**Table of mean nearest-neighbour distance and minimum direct gap for crystals of three elements**

The table below gives the mean nearest-neighbour distance and minimum direct gap of 7 crystals of three elements, calculated with rev-vdW-DF2 in CP2K.

| crystal | structure | mean nearest-neighbour distance (Å) | minimum direct gap (eV) |
|---|---|---|---|
| AlInP2 | R3m | 2.425 | 1.342 |
| ZrTi3O8 | P-4m2 | 1.974 | 2.159 |
| SiPbP2 | R3m | 2.369 | 0.614 |
| W4Te7S | Cm | 2.671 | 0.687 |
| GeSnO2 | P4/nmm | 2.188 | 1.968 |
| SrTiO3 | R3m | 2.065 | 2.495 |
| PdSO | R3m | 2.206 | 0.759 |

The largest mean nearest-neighbour distance in the table belongs to W4Te7S, at 2.671 Å, and the smallest to ZrTi3O8, at 1.974 Å. Compare minimum direct gap and mean nearest-neighbour distance and you find that the larger the minimum direct gap, the smaller the mean nearest-neighbour distance, in most but not all cases. A counterexample is AlInP2, which has a larger minimum direct gap than SiPbP2 (1.342 eV against 0.614 eV) and still a mean nearest-neighbour distance that is larger (2.425 Å against 2.369 Å).